# Table of calculated distance to the site's neighbours and maximum gap near the Fermi level for point defects in crystals that contain cadmium

The table below lists the distance to the site's neighbours and maximum gap near the Fermi level of 6 point defects in crystals that contain cadmium, calculated with rSCAN in VASP 6.6.1.

| crystal | crystal structure | defect | mean distance to neighbours (Å) | max. gap near the Fermi level (eV) |
|---|---|---|---|---|
| CdS | R3m | 14.3% N | 2.355 | 0.2 |
| CdSe | wurtzite | S-doped, cell of 36 atoms | 2.565 | 1.1 |
| ZnCdTe2 | P3m1 | 25% As | 2.601 | 0.9 |
| Mg2ZnCdS4 | I-42m | Sb-doped, +1.2% biaxial strain in the (001) plane, cell of 32 atoms | 2.748 | 1.6 |
| Cd4Te3Se | P-43m | Bi-doped, cell of 32 atoms | 2.847 | 0.7 |
| MgCd6Te6Se | Cm | 8.33% In | 2.859 | 0.8 |

In this table, the distance to the site's neighbours shows no clear dependence on the maximum gap near the Fermi level. Of the crystals in the table, MgCd6Te6Se with 8.33% In has the largest distance to the site's neighbours at 2.859 Å, and CdS with 14.3% N the smallest at 2.355 Å. For the 3 crystals that contain tellurium, the distance to the site's neighbours averages 2.769 Å. The corresponding figure for the other crystals is 2.556 Å.